### Mean nearest-neighbour distance and density computed for crystals of space group P6_3mc

Using GPAW at the r2SCAN level, we obtain the mean nearest-neighbour distance and density for 13 crystals of space group P6_3mc. The table below summarizes them. The calculations do not produce the mean atomic mass. We obtain it from the formula.

| crystal | mean nearest-neighbour distance (Å) | mean atomic mass (u) | density (g/cm³) |
|---|---|---|---|
| CaHClO | 1.7376 | 23.1 | 2.411 |
| TiSi2C3 | 1.9157 | 23.3 | 3.435 |
| NaMgP | 2.6493 | 26.1 | 1.742 |
| Si3GeC2 | 1.9804 | 30.2 | 3.801 |
| AlGa2N3 | 1.9259 | 34.7 | 5.113 |
| Na6ZnSe3S | 2.6528 | 42.9 | 3.017 |
| HfGeO4 | 1.7737 | 52.5 | 3.426 |
| LiZnSb | 2.7283 | 64.7 | 5.329 |
| ZnSe | 2.4458 | 72.2 | 5.313 |
| CsSnP | 2.9341 | 94.2 | 4.624 |
| GePb3C2 | 2.3718 | 119.7 | 8.781 |
| KSnBi | 3.2066 | 122.3 | 5.254 |
| HgTe | 2.8448 | 164.1 | 7.665 |

The density spans a range from 1.742 g/cm³ for NaMgP to 8.781 g/cm³ for GePb3C2. A higher density tends to go with a higher mean atomic mass in this table.

One exception concerns TiSi2C3 and Na6ZnSe3S: TiSi2C3 has the higher density, 3.435 g/cm³ compared with 3.017 g/cm³, but its mean atomic mass, 23.3 u, is lower than the 42.9 u of Na6ZnSe3S. Density equals mean atomic mass over volume per atom. The atoms of Na6ZnSe3S are heavier than those of TiSi2C3, but the volume per atom, 23.6 Å³ against 11.3 Å³, is larger still in proportion, and so Na6ZnSe3S is the less dense crystal. A comparison of Si3GeC2 with HfGeO4 gives one more exception. The density is higher for Si3GeC2 (3.801 g/cm³) than for HfGeO4 (3.426 g/cm³), but the mean atomic mass is lower for Si3GeC2 (30.2 u) than for HfGeO4 (52.5 u). What makes HfGeO4 less dense than Si3GeC2, in spite of its heavier atoms, is the volume per atom. It amounts to 25.5 Å³ for HfGeO4 and to 13.2 Å³ for Si3GeC2. For LiZnSb the density is 5.329 g/cm³, for KSnBi it is 5.254 g/cm³, almost the same. The mean atomic mass, in contrast, differs clearly: 64.7 u and 122.3 u.